Calculated effective hole mass, density and minimum direct gap for 6 crystals that contain barium. Method LDA, program unnamed.

| crystal | hole mass (mₑ) | density (g/cm³) | minimum direct gap (eV) |
|---|---|---|---|
| BaTi2SnO7 (Imma) | 0.65 | 5.847 | 1.1 |
| BaHfTi2O7 (Imma) | 0.67 | 6.699 | 2.6 |
| BaZrTi2O7 (Imma) | 0.74 | 5.571 | 2.5 |
| BaHf2PbO6 (I4mm) | 1.04 | 9.517 | 3.7 |
| BaSrZr2O6 (R3m) | 1.26 | 5.954 | 3.3 |
| BaBiClO2 (Cmcm) | 2.51 | 6.728 | 3.3 |

In most rows a higher density goes with a larger minimum direct gap. Counterexample: density of BaTi2SnO7 is higher than that of BaZrTi2O7 (5.847 g/cm³, 5.571 g/cm³), yet the minimum direct gap of BaTi2SnO7 is smaller (1.1 eV, 2.5 eV). BaHf2PbO6 has the highest density in the table, 9.517 g/cm³. BaZrTi2O7 has the lowest, 5.571 g/cm³. Mean density: 6.039 g/cm³ for the 3 crystals that contain titanium, 7.400 g/cm³ for the others.